## Calculated longitudinal speed of sound and elastic constant C11 for crystals that contain tellurium

Values of longitudinal speed of sound and elastic constant C11 were calculated for 11 crystals that contain tellurium using MACE-MPA-0 in MACE and are tabulated here. The mean atomic mass is computed from the formula and is not an output of the calculations.

| crystal | longitudinal speed of sound (km/s) | C11 (GPa) | mean atomic mass (u) |
|---|---|---|---|
| LaGdTeO2 (P3m1) | 4.5 | 130.62 | 91.2 |
| Zn4TeSeS2 (P3m1) | 4.2 | 85.13 | 66.5 |
| Zn5Te2SeS2 (R3m) | 4.0 | 80.11 | 72.5 |
| Zn2TeSe (R-3m) | 3.8 | 93.02 | 84.3 |
| Zn5Te4S (R3m) | 3.8 | 77.47 | 86.9 |
| MgTeO (R3) | 3.6 | 75.13 | 56.0 |
| BaTe (rock salt) | 3.4 | 72.75 | 132.5 |
| KDyTe2 (R-3m) | 3.1 | 56.64 | 114.2 |
| Ge4Te3S (R3m) | 3.1 | 67.02 | 88.2 |
| HgTe (zinc blende) | 2.8 | 49.33 | 164.1 |
| PtSn3Te8 (P-3m1) | 2.7 | 66.55 | 131.0 |

The largest and smallest values of elastic constant C11 are found for LaGdTeO2 (130.62 GPa) and HgTe (49.33 GPa) respectively. Crystals with a higher longitudinal speed of sound tend to have a higher elastic constant C11 as well, though not without exception. Zn5Te2SeS2 is an exception to this: its longitudinal speed of sound is higher than that of Zn2TeSe (4.0 km/s against 3.8 km/s), yet its elastic constant C11 is lower (80.11 GPa against 93.02 GPa).